This table records the density of states near the Fermi level, transverse speed of sound and elastic constant C44 calculated for 13 crystals that contain manganese. VASP 6.6.1 was used with PBEsol throughout.

| crystal | structure | DOS within 0.2 eV of the Fermi level (states/eV per atom) | transverse speed of sound (km/s) | C44 (GPa) |
|---|---|---|---|---|
| NbMnC2 | P6_3/mmc | 0.4 | 4.8 | 239.2 |
| MnCoNi6 | P4/mmm | 1.2 | 3.4 | 145.0 |
| MnN | rock salt | 0.6 | 4.8 | 143.1 |
| Mn2ZnAl | P4/mmm | 0.7 | 3.4 | 126.0 |
| MnPt | P4/mmm | 0.6 | 2.3 | 114.3 |
| MnSi2 | P4/mmm | 0.6 | 4.6 | 110.7 |
| MnCoRhGe | F-43m | 0.3 | 2.9 | 109.9 |
| MnCdCoSi | P4mm | 0.4 | 3.1 | 88.1 |
| MnZn3 | Cu3Au type | 0.5 | 2.7 | 81.7 |
| MnZn2Au | P4/mmm | 0.5 | 2.0 | 65.0 |
| MnAu3 | Cu3Au type | 0.6 | 1.3 | 35.1 |
| MnSe | rock salt | 0.6 | 2.5 | 27.7 |
| MnSn2 | P4/mmm | 0.7 | 1.8 | 15.4 |

Crystals with a higher transverse speed of sound mostly had a higher elastic constant C44 as well. One counterexample was MnCdCoSi, whose transverse speed of sound of 3.1 km/s was higher than that of MnPt, at 2.3 km/s. Its elastic constant C44, 88.1 GPa, was nevertheless lower than the 114.3 GPa found for MnPt. In the comparison of MnSe with MnZn2Au, the tendency was broken as well. The transverse speed of sound of MnSe was higher than that of MnZn2Au (2.5 km/s against 2.0 km/s), but its elastic constant C44 was lower (27.7 GPa against 65.0 GPa).